## Computed change in volume per atom and distance to the site's neighbours for point defects in crystals that contain magnesium

This table gathers change in volume per atom and distance to the site's neighbours for 10 point defects in crystals that contain magnesium. All of them came from SevenNet-0 calculations run in SevenNet.

| crystal | crystal structure | defect | change in volume (%) | mean distance to neighbours (Å) |
|---|---|---|---|---|
| LiMg6GaO8 | P4/mmm | Au-doped, cell of 32 atoms | 4.0 | 2.2898 |
| Mg5ZnO6 | P31m | 20% Ga | 3.6 | 1.9230 |
| MgHgSe2 | P3m1 | 12.5% Sb | 2.6 | 2.7780 |
| Mg2GeO4 | spinel | P-doped, cell of 56 atoms | 2.5 | 2.0736 |
| MgTe | zinc blende | Bi-doped, cell of 32 atoms | 0.7 | 2.8625 |
| MgZnO2 | Cm | 12.5% Fe | 0.4 | 2.0393 |
| MgIn3Pt2 | R3m | Pd-doped, cell of 24 atoms | −0.1 | 2.7887 |
| Mg5Te3Se2 | R-3m | Mn-doped, cell of 30 atoms | −0.4 | 2.8477 |
| MgTiN2 | Pnma | O-doped, cell of 32 atoms | −0.5 | 2.1337 |
| MgSe2 | P6_3/mmc | P-doped, cell of 24 atoms | −0.5 | 2.2539 |

In this table, the change in volume per atom and the distance to the site's neighbours showed no clear relation to each other. At one end of the range was Bi-doped MgTe, with a distance to the site's neighbours of 2.8625 Å. At the other was Mg5ZnO6 with 20% Ga, with 1.9230 Å. Averaged over the 4 crystals that contain oxygen, the distance to the site's neighbours came to 2.0814 Å. For the others it was 2.6107 Å.